For 11 crystals of space group R3m that contain copper, the table gives the minimum optical phonon frequency and elastic constant C33 as calculated with PET-OMat-S in UPET.

```
crystal     min. optical phonon at Γ (cm⁻¹)  C33 (GPa)
CdCuS2                                 51.8     102.53
CuSbS2                                 26.7      92.12
CuAgPdSn                               37.1     167.05
CuSbTe2                                20.5      64.32
Al2CoCu2                               83.6     234.61
CoCuAg2                                53.5     179.57
Al2NiCu4Ag                             67.7     236.48
CoNi2Cu2                               74.7     324.17
CuSbSe2                                15.4      71.46
Co2Ni3Cu2                              59.1     336.02
Ga2Cu2Pt                               44.6     200.82
```

A higher elastic constant C33 largely goes together with a higher minimum optical phonon frequency, though not for every pair of crystals. Co2Ni3Cu2 departs from this trend: its elastic constant C33 is higher than that of Al2CoCu2 (336.02 GPa against 234.61 GPa), yet its minimum optical phonon frequency is lower (59.1 cm⁻¹ against 83.6 cm⁻¹). Moving one element down its group gives the series CuSbS2 92.12 GPa, CuSbSe2 71.46 GPa, CuSbTe2 64.32 GPa, and the elastic constant C33 drops at each step. The 3 crystals that contain nickel have a mean elastic constant C33 of 298.89 GPa, and the others one of 139.06 GPa. Of all crystals listed, Co2Ni3Cu2 shows the highest elastic constant C33, at 336.02 GPa, while CuSbTe2 shows the lowest, at 64.32 GPa.